**Computed values for crystals of space group P-1 that contain oxygen: lattice parameter c and band gap**

Calculations with PBEsol in CP2K 2026.2 give the lattice parameter c and band gap for each of the 9 crystals of space group P-1 that contain oxygen in the table.

```
crystal      c (Å)  band gap (eV)
Zn2PHO5       6.51            3.2
SiGe2SnO8     5.35            1.2
TaVO5         6.54            1.7
HfTiGe2O8     5.48            1.7
Sr4HfNb3O12   8.13            0.0
TiSi2GeO8     5.19            1.6
BiSbP2O10     7.30            1.2
Sr4Hf3NbO12   8.10            0.0
BiSbAs2O10    7.40            1.0
```

Of the crystals in the table, Sr4HfNb3O12 has the largest lattice parameter c (8.13 Å) and TiSi2GeO8 has the smallest lattice parameter c (5.19 Å). The band gap mostly runs against the lattice parameter c: crystals with a larger lattice parameter c generally show a smaller band gap. The trend does not hold for Zn2PHO5 and TiSi2GeO8. Although Zn2PHO5 has the larger lattice parameter c, 6.51 Å compared with 5.19 Å, its band gap of 3.2 eV is larger than that of TiSi2GeO8, 1.6 eV. Although Zn2PHO5 and TaVO5 are nearly equal in lattice parameter c, 6.51 Å against 6.54 Å, they differ clearly in band gap, 3.2 eV against 1.7 eV. If we take only the 3 crystals that contain germanium, the mean lattice parameter c is 5.34 Å. The crystals outside this group give a mean of 7.33 Å.

The band gaps here come from PBEsol, which usually gives values below the measured ones.